Table of minimum direct gaps: crystals of three elements

The table below lists the minimum direct gaps of 16 crystals of three elements, as calculated with r2SCAN+rVV10 in VASP. The geometries were not relaxed with the method used here but beforehand with r2SCAN. Unlike the other columns, the mean atomic mass was not calculated but taken from the formula.

```
crystal   structure  mean atomic mass (u)  minimum direct gap (eV)
MgSiO3          R3c                 20.08                      6.5
Mg2SiO4        Pnma                 20.10                      5.6
MgSiN2         R-3m                 20.10                      6.0
AlPO4        P6_422                 20.33                      6.1
MgTiO3           Cm                 24.03                      3.0
Ca2SiO4      P6_3mc                 24.61                      3.7
YAlO3      P6_3/mmc                 32.78                      4.6
BSi2As        I-42d                 35.48                      0.2
Ca3WO6          R-3                 40.01                      3.6
TaVO5        P2_1/m                 44.56                      2.0
SrZrO3         Pnma                 45.37                      4.3
Ga3In2N5        R3m                 50.88                      0.5
Hf3TiO8        Pmmm                 59.28                      2.1
Hf3TiO8       P-43m                 59.28                      4.0
AlGa2As3       P3m1                 65.20                      1.2
MgHgSe2      P6_3mc                 95.71                      0.6
```

Crystals with a higher mean atomic mass mostly have a smaller minimum direct gap. An exception is Hf3TiO8 (P-43m): its mean atomic mass is higher than that of BSi2As (59.28 u against 35.48 u), yet its minimum direct gap is larger (4.0 eV against 0.2 eV).